For 12 films that contain oxygen, the density of states near the Fermi level and work function were calculated with PBE using CP2K and are given below. Relaxation of the crystal structures had been carried out with PBEsol before these calculations.

| crystal | crystal structure | film | DOS within 0.2 eV of the Fermi level (states/eV per atom) | work function (eV) |
|---|---|---|---|---|
| SrRuO3(100) | Pnma | 11.0 Å | 0.96 | 4.61 |
| IrSnO4(110) | I4_1md | 4.6 Å | 0.77 | 5.93 |
| NbRuO4(100) | Cmmm | 13.0 Å | 0.70 | 5.00 |
| RhWS2O2(010) | Cmmm | 16.0 Å | 0.67 | 5.55 |
| CoNiO2(11-20) | R-3m | 8.3 Å | 0.66 | 4.34 |
| CuPtO2(110) | Pmna | 9.9 Å | 0.61 | 5.08 |
| NaMoO2(11-20) | R-3m | 4.2 Å | 0.60 | 2.35 |
| TiNbO4(010) | Cmmm | 13.5 Å | 0.55 | 4.56 |
| NbO(110) | Pm-3m | 10.9 Å | 0.55 | 3.21 |
| ZrTi2N2O(110) | I4mm | 8.7 Å | 0.49 | 2.36 |
| RuO2(001) | rutile | 15.5 Å | 0.48 | 4.38 |
| Sr2CuO3(010) | Immm | 5.9 Å | 0.32 | 3.36 |

As a rule, crystals whose work function is larger also have a higher density of states near the Fermi level. One departure is seen for RuO2(001), whose work function of 4.38 eV is larger than the 2.35 eV of NaMoO2(11-20), while its density of states near the Fermi level of 0.48 states/eV per atom is lower than the 0.60 states/eV per atom of NaMoO2(11-20). The work function ranges from 2.35 eV for NaMoO2(11-20) to 5.93 eV for IrSnO4(110).